The density and lattice parameter a of 8 crystals of space group Pmmm that contain carbon were calculated with PBE. The program was GPAW 26.7.0. The results are in the table. Unlike the other values, the mean atomic mass follows directly from the formula. Keep in mind that volumes from PBE are usually slightly larger than measured ones. The densities are therefore slightly too low.

| crystal | density (g/cm³) | a (Å) | mean atomic mass (u) |
|---|---|---|---|
| TiTa7C8 | 13.17 | 3.1546 | 88.16 |
| Ta5VC6 | 13.01 | 3.1369 | 85.65 |
| TiTa5C6 | 12.80 | 3.1474 | 85.39 |
| Ta3NbC4 | 12.65 | 3.1707 | 85.47 |
| TiTa3C4 | 12.06 | 3.1436 | 79.85 |
| Cd3TeC | 6.78 | 3.8204 | 95.37 |
| Cd3SeC | 6.55 | 3.8769 | 85.64 |
| Zr3Ti3In2C2 | 6.48 | 4.2589 | 67.09 |

As a rule, the density is lower in the crystals whose lattice parameter a is larger. The rule is not strict. Compare TiTa7C8 and TiTa3C4. The lattice parameter a is larger for TiTa7C8, 3.1546 Å against 3.1436 Å. Still, the density of TiTa7C8 is higher, 13.17 g/cm³ against 12.06 g/cm³.